Indium-doped crystals that contain sulfur and their calculated change in volume per atom, substitution energy, maximum gap near the Fermi level and distance to the site's neighbours

We calculate the change in volume per atom, substitution energy, maximum gap near the Fermi level and distance to the site's neighbours of 6 indium-doped crystals that contain sulfur with LDA, using CP2K 2026.2, and collect the values in the table below.

\begin{tabular}{lrrrrrr}
\hline
crystal & crystal structure & defect & change in volume (\%) & substitution energy (eV) & max. gap near the Fermi level (eV) & mean distance to neighbours (Å) \\
\hline
ZnS & zinc blende & In-doped, cell of 32 atoms & 2.89 & 2.016 & 1.624 & 2.5755 \\
Al2CdS4 & spinel & In-doped, cell of 28 atoms & 2.21 & 1.541 & 2.018 & 2.5751 \\
ZnCu2GeS4 & I-42m & In-doped, cell of 40 atoms & 2.28 & 1.429 & 0.250 & 2.4816 \\
Cd2HgS3 & Imm2 & In-doped, −0.75\% biaxial strain in the (001) plane, cell of 30 atoms & 0.88 & 0.397 & 0.233 & 2.4897 \\
Y2CdS4 & spinel & In-doped, cell of 28 atoms & 0.08 & 0.275 & 0.579 & 2.5303 \\
MgCdS2 & R-3m & In-doped, cell of 28 atoms & 0.58 & 0.237 & 0.946 & 2.6689 \\
\hline
\end{tabular}

The distance to the site's neighbours ranges from 2.4816 Å for In-doped ZnCu2GeS4 to 2.6689 Å for In-doped MgCdS2. In most cases, a crystal with a larger distance to the site's neighbours also has a larger maximum gap near the Fermi level. Compared with In-doped Al2CdS4, In-doped MgCdS2 has a larger distance to the site's neighbours, 2.6689 Å against 2.5751 Å, but a maximum gap near the Fermi level that is smaller, 0.946 eV against 2.018 eV.

All defects here carry no charge. Their energies assume exchange of atoms with the pure elements.